**Calculated distance to the site's neighbours and change in volume per atom of point defects in crystals that contain tin**

For 6 point defects in crystals that contain tin, we calculated distance to the site's neighbours and change in volume per atom with r2SCAN in the unnamed plane-wave code. The results are in the table.

```
crystal,crystal structure,defect,mean distance to neighbours (Å),change in volume (%)
Cd2Sn2Sb3P,C2,12.5% Bi,2.9879,2.4
Si2Ge13Sn,P3m1,7.69% In,2.6409,2.6
GeSn,Imm2,"P-doped, cell of 30 atoms",2.5635,-0.1
Si5Sn3,Amm2,"Ga-doped, cell of 32 atoms",2.4870,-1.5
Ge2Sn2C,Cm,12.5% In,2.3013,-0.6
MgSnO3,R-3,12.5% Al,1.9434,-1.8
```

The largest distance to the site's neighbours is found for Cd2Sn2Sb3P with 12.5% Bi (2.9879 Å), the smallest distance to the site's neighbours for MgSnO3 with 12.5% Al (1.9434 Å). The distance to the site's neighbours and the change in volume per atom mostly go together: a larger distance to the site's neighbours usually means a larger change in volume per atom. The trend fails for Cd2Sn2Sb3P with 12.5% Bi and Si2Ge13Sn with 7.69% In. Cd2Sn2Sb3P with 12.5% Bi has the larger distance to the site's neighbours of the two, 2.9879 Å against 2.6409 Å. Still, its change in volume per atom is smaller, at 2.4 % against 2.6 %.